## Effective hole mass, effective electron mass and band gap in crystals that contain sodium

For this comparison I took 6 crystals that contain sodium and calculated their effective hole mass, effective electron mass and band gap with PW91, using GPAW. The atomic positions and cells had been relaxed with PBEsol before I ran these calculations. The mean atomic mass is not a result of the calculations. I read it off the formula.

| crystal | structure | mean atomic mass (u) | hole mass (mₑ) | electron mass (mₑ) | band gap (eV) |
|---|---|---|---|---|---|
| Na2Mg2CS | P4mm | 23.1 | 1.0 | 0.181 | 0.70 |
| NaLiGa2Te4 | P-42c | 85.0 | 0.4 | 0.351 | 0.93 |
| NaMgHI2 | P2/m | 60.4 | 0.7 | 0.482 | 2.37 |
| NaLiTaNbO6 | R3 | 40.0 | 2.8 | 1.182 | 3.20 |
| NaMgHBr2 | P2/m | 41.6 | 1.2 | 0.376 | 3.71 |
| NaMgHCl2 | P2/m | 23.8 | 1.8 | 0.454 | 4.26 |

Crystals with a larger band gap mostly turn out to have a larger effective hole mass as well. The rule does not hold for NaLiGa2Te4 compared with Na2Mg2CS. Its band gap is larger (0.93 eV versus 0.70 eV), but its effective hole mass is smaller (0.4 mₑ versus 1.0 mₑ). In the series NaMgHCl2 1.8 mₑ, NaMgHBr2 1.2 mₑ, NaMgHI2 0.7 mₑ, one element is replaced by its heavier neighbour in the same group each time, and the effective hole mass goes down each time. Calculations like these cannot tell us whether all of these crystals can actually be made, and some of them exist only on paper.